Below are calculated values for 14 crystals that contain germanium. The table gives the reflectance at 589 nm, extinction coefficient at 589 nm and refractive index at 193 nm, computed with PBEsol in GPAW. The mean atomic mass comes from the formula, not from the calculations.

| crystal | reflectance at 589 nm (%) | mean atomic mass (u) | extinction coefficient at 589 nm | refractive index at 193 nm |
|---|---|---|---|---|
| ZnGeO3 (R3c) | 16 | 37.20 | 0.0 | 2.29 |
| ZrGeO3 (cubic perovskite) | 30 | 42.37 | 0.3 | 1.46 |
| MgBeGe2P4 (I-4) | 37 | 37.81 | 0.5 | 1.47 |
| ZnCu2GeS4 (I-42m) | 27 | 49.17 | 0.7 | 2.38 |
| Zn2Cu4SiGeSe8 (Amm2) | 29 | 69.84 | 0.8 | 2.06 |
| Ge2PN3 (P2_1) | 37 | 36.38 | 0.9 | 2.06 |
| Cu2GeS3 (Imm2) | 28 | 49.32 | 0.9 | 2.16 |
| Cu2GeS3 (Cm) | 30 | 49.32 | 1.0 | 2.22 |
| CdGeP2 (I-42d) | 44 | 61.75 | 1.6 | 1.37 |
| NiGe (Pnma) | 57 | 65.66 | 3.5 | 1.15 |
| Ge8TeSe2S5 (Cm) | 63 | 64.18 | 4.3 | 1.41 |
| HgGeSe (P2_1/m) | 67 | 117.40 | 4.9 | 0.88 |
| Ge4Te2SeS (Cm) | 69 | 82.09 | 5.1 | 1.13 |
| Ge4Te3Se (Pm) | 70 | 94.04 | 5.3 | 1.02 |

Crystals with a higher refractive index at 193 nm mostly have a lower reflectance at 589 nm. An exception to the trend: Ge2PN3 has a higher refractive index at 193 nm than ZrGeO3 (2.06 against 1.46), but a higher reflectance at 589 nm (37 % against 30 %). The mean reflectance at 589 nm is 67 % for the 3 crystals that contain tellurium, and 37 % for the others.